Table of net spin moments per atom for crystals that contain iron

I ran PBE calculations in Quantum ESPRESSO for 11 crystals that contain iron and collected their net spin moments per atom in the table below. The column with the mean atomic mass comes from the formula alone.

```
crystal,structure,mean atomic mass (u),net moment per atom (μB)
La3FeO6,P3m1,56.9,0.50
FeNi4,C2/m,58.1,1.05
FeNi3Pd3Pt,P-4m2,93.3,0.82
Fe5Co3Pt2,R-3m,84.6,2.09
Sc2FeBiO6,R3,45.1,0.50
MnFeCoSi,F-43m,49.5,1.00
Rb4FeSbCl12,P4/mmm,52.5,0.28
FeWO4,P2/c,50.6,0.67
Mg3FeB8,Cmmm,17.9,0.14
CdFeO2,Pmmm,50.1,0.00
LiTiFeO4,Imm2,24.9,0.00
```

- The mean atomic mass of MnFeCoSi, 49.5 u, is close to that of CdFeO2, 50.1 u. Their net spin moments per atom are not close: 1.00 μB for MnFeCoSi and 0.00 μB for CdFeO2.
- The data show a positive link between mean atomic mass and net spin moment per atom, although some crystals may not follow it.
- Not every crystal fits. Compared with MnFeCoSi, La3FeO6 has a higher mean atomic mass (56.9 u versus 49.5 u) but a smaller net spin moment per atom (0.50 μB versus 1.00 μB).
- Taking only the 5 crystals that contain oxygen, I get a mean net spin moment per atom of 0.33 μB, compared with 0.90 μB for all other entries.